### Table of density of states near the Fermi level and mean nearest-neighbour distance for crystals that contain gallium

The table lists the calculated density of states near the Fermi level and mean nearest-neighbour distance of 9 crystals that contain gallium, obtained with WC in SIESTA 5.4.2.

```
crystal         structure  DOS within 0.2 eV of the Fermi level (states/eV per atom)  mean nearest-neighbour distance (Å)
AlGa3P2N2              Cm                                                      0.087                               2.0601
Ga3InAs2N2             Pm                                                      0.112                               2.1464
Ga3AsN2              P3m1                                                      0.129                               2.0425
Al2Ga3Sb3N2            Cm                                                      0.162                               2.1806
Ga2Cu           CdI2 type                                                      0.261                               2.5476
GaSb2AsP2            Imm2                                                      0.288                               2.5538
AlGaAu       half-Heusler                                                      0.292                               2.6275
CaGa2                Imma                                                      0.315                               2.7582
Al3GaFeNi3           P4mm                                                      0.585                               2.4764
```

Among these crystals the density of states near the Fermi level is highest for Al3GaFeNi3 (0.585 states/eV per atom) and lowest for AlGa3P2N2 (0.087 states/eV per atom). Mean nearest-neighbour distance and density of states near the Fermi level tend to rise together, a larger mean nearest-neighbour distance mostly going with a higher density of states near the Fermi level. The tendency does not hold for GaSb2AsP2 and Al3GaFeNi3: the mean nearest-neighbour distance of GaSb2AsP2 is larger (2.5538 Å against 2.4764 Å), while its density of states near the Fermi level is lower (0.288 states/eV per atom against 0.585 states/eV per atom). The density of states near the Fermi level averages 0.122 states/eV per atom among the 4 crystals that contain nitrogen and 0.348 states/eV per atom among the rest.